For 6 crystals of space group P6_222, the lattice parameter a and density given below were calculated with optB86b-vdW, using VASP. Unlike the other columns, the mean atomic mass is obtained directly from the formula and not from the calculations.

\begin{tabular}{lrrr}
\hline
crystal & a (Å) & density (g/cm³) & mean atomic mass (u) \\
\hline
GeO2 & 5.426 & 3.4 & 35 \\
SiO2 & 5.086 & 2.4 & 20 \\
MoGe2 & 4.845 & 8.7 & 80 \\
TiO2 & 5.730 & 2.2 & 27 \\
MoSi2 & 4.607 & 6.2 & 51 \\
CrSi2 & 4.401 & 5.1 & 36 \\
\hline
\end{tabular}

The lattice parameter a ranges from 4.401 Å for CrSi2 to 5.730 Å for TiO2. Where the density is higher, the lattice parameter a is mostly smaller. MoGe2 departs from this tendency: its density is higher than that of CrSi2 (8.7 g/cm³ against 5.1 g/cm³), yet its lattice parameter a is larger (4.845 Å against 4.401 Å).